We consider 7 crystals that contain arsenic. Their mean nearest-neighbour distance and effective hole mass were calculated at the revPBE level with GPAW and are listed in the table.

```
crystal,structure,mean nearest-neighbour distance (Å),hole mass (mₑ)
B6AsP2N3,P31m,1.718,0.350
Al3As2P,Imm2,2.434,0.268
Ga8As3P5,Pm,2.431,0.152
Al3GaSbAs3,R3m,2.538,0.146
Al3GaSb2As2,Cmm2,2.575,0.126
Al3GaSb3As,R3m,2.610,0.119
LiZnAs,half-Heusler,2.611,0.097
```

- In general, the mean nearest-neighbour distance is smaller where the effective hole mass is larger, with some exceptions.
- Al3As2P runs against this trend. Its effective hole mass is larger than that of Ga8As3P5 (0.268 mₑ against 0.152 mₑ), yet its mean nearest-neighbour distance is larger (2.434 Å against 2.431 Å).
- Of all entries, B6AsP2N3 shows the largest effective hole mass and LiZnAs the smallest, at 0.350 mₑ and 0.097 mₑ respectively.
- The 3 crystals that contain phosphorus have a mean effective hole mass of 0.257 mₑ, the others one of 0.122 mₑ.